Using PBEsol in VASP 6.6.1, the maximum gap near the Fermi level and maximum atomic spin moment were calculated for 19 indium-doped crystals, and the results are tabulated below.

```
crystal     crystal structure                      defect  max. gap near the Fermi level (eV)  max. spin moment of an atom (μB)
BaTiO3                    R3m  In-doped, cell of 35 atoms                                 2.4                              0.06
ZnN2O6                   Pa-3  In-doped, cell of 36 atoms                                 3.2                              0.07
Sn3N4                   Fd-3m  In-doped, cell of 28 atoms                                 0.4                              0.09
NaLiGeTeO6                 R3  In-doped, cell of 40 atoms                                 2.7                              0.10
SiGe5N8                   I-4  In-doped, cell of 28 atoms                                 1.8                              0.12
Mg2SiSnN4                 I-4  In-doped, cell of 32 atoms                                 1.7                              0.12
Si2GeO6                    C2  In-doped, cell of 36 atoms                                 4.2                              0.12
Hf3Si3N8                   C2  In-doped, cell of 28 atoms                                 2.0                              0.15
ZnCdSiO4           I2_12_12_1  In-doped, cell of 28 atoms                                 1.6                              0.16
Si3Ge2SnN8                 C2  In-doped, cell of 28 atoms                                 1.9                              0.17
TiZnO3                   C2/m  In-doped, cell of 30 atoms                                 3.1                              0.17
CeZr3O8                  Amm2  In-doped, cell of 24 atoms                                 1.8                              0.17
Li4TiO4                  Cmcm  In-doped, cell of 36 atoms                                 4.1                              0.19
SiGe3O8                    C2  In-doped, cell of 24 atoms                                 3.4                              0.20
Mg3Pb3SeS5               P3m1  In-doped, cell of 48 atoms                                 0.5                              0.23
SrLu2O4                  Cmcm  In-doped, cell of 28 atoms                                 1.4                              0.33
LiNbO3                    R3c  In-doped, cell of 40 atoms                                 3.2                              0.33
ZrHfO4                 P2_1/m  In-doped, cell of 24 atoms                                 4.0                              0.38
TiMnO3                    R-3  In-doped, cell of 40 atoms                                 0.8                              4.23
```

The maximum atomic spin moment does not follow the maximum gap near the Fermi level in any clear way here.